### Computed density and volume per atom for crystals of space group C2/c

The following table gives the density and volume per atom of 10 crystals of space group C2/c, as calculated with PET-OMat-S in UPET. The column for the mean atomic mass was determined by the formula of each compound, not by the calculations.

```
crystal,density (g/cm³),volume per atom (Å³),mean atomic mass (u)
RbLiF2,3.284,16.5,32.6
CsGaS2,3.343,33.1,66.7
Mg3Ga2N4,4.224,11.7,29.8
GdB3O6,4.687,10.1,28.6
YSc2N3,4.840,12.6,36.8
Nb2O5,4.951,12.7,38.0
Zn2As3I,5.471,24.4,80.4
ScTaO4,7.070,11.3,48.3
YTaO4,7.360,12.6,55.6
LaTaO4,7.552,14.1,64.0
```

The largest volume per atom in the table was found for CsGaS2 (33.1 Å³), the smallest for GdB3O6 (10.1 Å³). Crystals with a larger volume per atom generally also had a higher mean atomic mass. This did not hold for RbLiF2 and YTaO4. The volume per atom of RbLiF2, 16.5 Å³, exceeded that of YTaO4, 12.6 Å³, but the mean atomic mass of RbLiF2 was lower, at 32.6 u against 55.6 u. In the series ScTaO4 11.3 Å³, YTaO4 12.6 Å³, LaTaO4 14.1 Å³, where a single element was replaced by the next one down its group, the volume per atom rose at each step. The 5 crystals that contain oxygen had a mean volume per atom of 12.2 Å³, against 19.7 Å³ for the others.